The table lists formation energy, mean nearest-neighbour distance and density for 8 crystals that contain thorium. All values were calculated with PBEsol in the unnamed plane-wave code.

```
crystal	formation energy (eV/atom)	mean nearest-neighbour distance (Å)	density (g/cm³)
ThPdSn (half-Heusler)	-0.89	2.906	10.04
Th2P2SeS (P4mm)	-1.55	2.887	8.17
ThPt2 (cubic Laves)	-1.01	2.892	17.87
ThZr2O6 (P-31m)	-3.53	2.121	6.70
Th2Al5Pt (Amm2)	-0.58	2.779	8.09
ThAl4C4 (I4/m)	-0.23	2.059	5.78
ThLaZn (Ima2)	-0.11	2.995	9.24
ThP2 (Pnma)	-1.14	2.731	7.73
```

In most cases, the mean nearest-neighbour distance is larger when the density is higher. This is a tendency, not a law. Not every crystal fits. ThPt2 has a higher density than ThLaZn (17.87 g/cm³ against 9.24 g/cm³), but a smaller mean nearest-neighbour distance (2.892 Å against 2.995 Å). Compare the two ends. ThLaZn shows the largest mean nearest-neighbour distance, 2.995 Å. ThAl4C4 shows the smallest mean nearest-neighbour distance, 2.059 Å.